We begin with a table of 11 crystals of space group C2, giving the bulk modulus and longitudinal speed of sound of each as calculated with SevenNet-l3i5 in the program SevenNet.

```
crystal,bulk modulus (GPa),longitudinal speed of sound (km/s)
TiMoN,220.28,6.82
Sc2TaNbO8,141.20,5.92
Mg2SiSnN4,141.03,7.58
Y2TaNbO8,138.36,5.88
LaScSi2O7,131.76,7.12
La2TaNbO8,110.60,5.10
SiSn3O8,104.87,5.51
Ga2In3As5,52.39,4.05
B3AsO6,52.12,5.64
VSn3Se2S6,33.48,3.59
SnSiO4,24.32,3.78
```

The longitudinal speed of sound and the bulk modulus broadly rise together: the crystals with a higher longitudinal speed of sound are, for the most part, those with a higher bulk modulus. Compare Mg2SiSnN4 with TiMoN. The longitudinal speed of sound of Mg2SiSnN4 is higher (7.58 km/s against 6.82 km/s), while its bulk modulus is lower (141.03 GPa against 220.28 GPa). The highest longitudinal speed of sound in the table belongs to Mg2SiSnN4, at 7.58 km/s, and the lowest to VSn3Se2S6, at 3.59 km/s.